In the following table, 8 point defects in crystals that contain molybdenum are compared by their defect formation energy and maximum shift of a host atom, as calculated with PET-OMAD-S in UPET 0.3.1.

| crystal | crystal structure | defect | defect formation energy (eV) | max. shift of a host atom (Å) |
|---|---|---|---|---|
| Ti3Mo3P4C2 | P-3m1 | Ti interstitial, cell of 49 atoms | 2.8 | 1.80 |
| Be2Mo | P6_3/mmc | Mo-on-Be antisite (site 2 of 2), cell of 36 atoms | 3.8 | 0.13 |
| Ti2AlMo | Heusler | Al vacancy, cell of 31 atoms | 2.8 | 0.08 |
| WMo2Ge6 | C2/m | W-on-Ge antisite (next to 5 Ge, 3 Mo and 2 W), cell of 27 atoms | 2.2 | 0.07 |
| TaWMo2N4 | P3m1 | Mo-on-Ta antisite, cell of 32 atoms | 1.1 | 0.06 |
| ZrMo2 | I4_1/amd | Zr-on-Mo antisite, −0.8% biaxial strain in the (001) plane, cell of 24 atoms | 0.6 | 0.05 |
| ReMo3 | P4/mmm | Mo vacancy (next to 4 Mo and 4 Re), cell of 31 atoms | 2.5 | 0.04 |
| MoSiGe | I4mm | Mo-on-Ge antisite, cell of 27 atoms | 2.0 | 0.03 |

There is a general tendency for the maximum shift of a host atom to be larger when the defect formation energy is higher. Against this tendency, the maximum shift of a host atom of the Mo vacancy in ReMo3 is smaller than that of the Mo-on-Ta antisite in TaWMo2N4, 0.04 Å as opposed to 0.06 Å, even though the Mo vacancy in ReMo3 has the higher defect formation energy of the two (2.5 eV as opposed to 1.1 eV). Similarly, the Mo-on-Ge antisite in MoSiGe has a higher defect formation energy than the Zr-on-Mo antisite in ZrMo2 (2.0 eV and 0.6 eV, respectively), whereas its maximum shift of a host atom is smaller, at 0.03 Å against 0.05 Å for the Zr-on-Mo antisite in ZrMo2. Among these crystals, the Mo-on-Be antisite in Be2Mo shows the highest defect formation energy (3.8 eV), while the Zr-on-Mo antisite in ZrMo2 shows the lowest (0.6 eV). Each defect is neutral, and its energy is taken relative to the pure elements with which atoms are exchanged.